We compute the Fermi velocity and density of states near the Fermi level of 10 crystals of space group R-3m with PBE, using FLEUR, and collect the results in the table. The crystal structures stem from an earlier PBEsol relaxation. The mean atomic mass does not come from the calculations but follows from the formula.

```
crystal  mean Fermi velocity (×10⁵ m/s)  mean atomic mass (u)  DOS within 0.2 eV of the Fermi level (states/eV per atom)
CoIr                              4.102                   126                                                       1.35
MnW                               3.829                   119                                                       1.21
LuScTe2                           5.517                   119                                                       0.66
ScGaSb2                           5.947                    90                                                       0.62
NbNi                              4.334                    76                                                       1.02
ScGaAs2                           5.064                    66                                                       0.42
LiPd                              7.329                    57                                                       0.34
TiMoC2                            5.349                    42                                                       0.33
ZnCoO2                            1.403                    39                                                       0.64
NaMoO2                            6.321                    38                                                       0.26
```

A higher density of states near the Fermi level tends to go with a higher mean atomic mass in this set. One exception involves ZnCoO2 and ScGaAs2. The density of states near the Fermi level of ZnCoO2 is higher (0.64 states/eV per atom against 0.42 states/eV per atom), but its mean atomic mass is lower (39 u against 66 u). CoIr shows the highest density of states near the Fermi level in the table (1.35 states/eV per atom), while NaMoO2 shows the lowest (0.26 states/eV per atom).